Calculations with PBEsol+D3(BJ) in SIESTA provided the minimum direct gap, ionisation energy and electron affinity of the 7 films that contain sulfur listed here. The crystal structures were relaxed beforehand with PBEsol.

| crystal | crystal structure | film | minimum direct gap (eV) | ionisation energy (eV) | electron affinity (eV) |
|---|---|---|---|---|---|
| Zn3Hg3Se4S2(100) | – | 11 Å, S at the surface | 1.173 | 5.5 | 4.36 |
| Cd2SeS(010) | Pmc2_1 | 14.6 Å | 1.218 | 5.7 | 4.46 |
| Ag2GeS3(100) | Cmc2_1 | 17.5 Å | 1.012 | 5.6 | 4.61 |
| Zn4HgS5(11-20) | R3m | 7.7 Å | 2.148 | 6.0 | 3.87 |
| MgS(110) | rock salt | 20.1 Å | 1.723 | 4.8 | 3.09 |
| ZnSiCS(11-20) | R3m | 8.2 Å | 0.915 | 4.7 | 4.01 |
| KCuS2(100) | Cmcm | 13.5 Å | 0.309 | 4.6 | 4.36 |

As a tendency, the minimum direct gap is larger for the crystals with a higher ionisation energy. Ag2GeS3(100) does not follow this tendency: its ionisation energy is higher than that of MgS(110) (5.6 eV compared with 4.8 eV), yet its minimum direct gap is smaller (1.012 eV compared with 1.723 eV). Zn4HgS5(11-20) shows the largest minimum direct gap in the table, 2.148 eV, while KCuS2(100) shows the smallest, 0.309 eV.